We calculated the volume per atom and density of 11 elemental crystals. The method was MEAM, and the program was LAMMPS 22 Jul 2025.

| crystal | structure | volume per atom (Å³) | density (g/cm³) |
|---|---|---|---|
| Zr | Ibam | 23.258 | 6.513 |
| Ti | bcc | 17.421 | 4.563 |
| Ag | R-3m | 16.898 | 10.600 |
| Ag | P6_3/mmc | 16.896 | 10.601 |
| Al | hcp | 16.658 | 2.690 |
| Rh | bcc | 14.379 | 11.884 |
| Ir | P6_3/mmc | 14.162 | 22.538 |
| Ir | fcc | 14.156 | 22.548 |
| Fe | fcc | 11.782 | 7.871 |
| Ni | hcp | 10.935 | 8.913 |
| C | Ia-3 | 5.408 | 3.688 |

We see no clear link between the density and the volume per atom in these data. We use a simple rule. Density equals mean atomic mass divided by volume per atom. For masses in u and volumes in Å³, the result times 1.6605 is in g/cm³. Zr has the largest volume per atom in the table, 23.258 Å³. C has the smallest, 5.408 Å³.